# Results for crystals of space group I4/mmm: Young's modulus, longitudinal speed of sound and effective electron mass

The table gives Young's modulus, longitudinal speed of sound and effective electron mass for 6 crystals of space group I4/mmm, calculated with PBE in the unnamed code. The mean atomic mass comes from the formula, not from the calculations.

| crystal | mean atomic mass (u) | Young's modulus (GPa) | longitudinal speed of sound (km/s) | electron mass (mₑ) |
|---|---|---|---|---|
| BaO2 | 56.4 | 89.0 | 4.5 | 0.6 |
| SrCa2F6 | 31.3 | 88.9 | 5.8 | 0.6 |
| LiAuO | 73.3 | 62.8 | 3.4 | 0.5 |
| Na4MgTe2Cl2 | 49.2 | 33.4 | 3.7 | 0.3 |
| Cs2Pb2IBr5 | 120.7 | 20.2 | 2.5 | 0.2 |
| Cs2Pb2I5Br | 139.5 | 17.8 | 2.3 | 0.2 |

The Young's modulus and the effective electron mass broadly rise together in this table.